The following 15 films that contain aluminium were calculated with PET-OMat-S in UPET 0.3.1, and the table gives their mean nearest-neighbour distance and surface energy.

| crystal | crystal structure | film | mean nearest-neighbour distance (Å) | surface energy (J/m²) |
|---|---|---|---|---|
| Al2PN(11-20) | R3m | 8.6 Å | 1.9938 | 0.452 |
| AlGaInP3(010) | Cm | 7.9 Å | 2.3906 | 0.712 |
| GaAlP2(100) | P-4m2 | 9.7 Å | 2.3598 | 0.823 |
| Al4CuRu(100) | P4/nmm | 6.2 Å | 2.4727 | 1.278 |
| AlN(001) | rock salt | 6.1 Å | 2.0180 | 1.290 |
| TiAlAs(010) | Fdd2 | 8.9 Å | 2.6122 | 1.345 |
| Al6NiPt3(11-20) | P3m1 | 6.2 Å | 2.4977 | 1.367 |
| ScAlN2(001) | I4_1/amd | 8.4 Å | 2.0557 | 1.403 |
| TiAlN2(11-20) | P3m1 | 4.7 Å | 1.8655 | 1.599 |
| MnAlNi2(110) | Heusler | 8.1 Å | 2.4517 | 1.763 |
| TiAl(010) | C2/m | 4.4 Å | 2.6642 | 1.781 |
| NbAl6W(010) | C2/m | 9.7 Å | 2.6783 | 1.799 |
| MgAl2N2(11-20) | R-3m | 4.5 Å | 1.8902 | 1.844 |
| AlFe2Si(110) | Heusler | 7.9 Å | 2.4072 | 1.988 |
| GaAlN2(100) | Pmn2_1 | 4.7 Å | 1.8500 | 2.020 |

In this table the surface energy is highest for GaAlN2(100) and lowest for Al2PN(11-20), with values of 2.020 J/m² and 0.452 J/m². No clear dependence of the mean nearest-neighbour distance on the surface energy can be read from the table.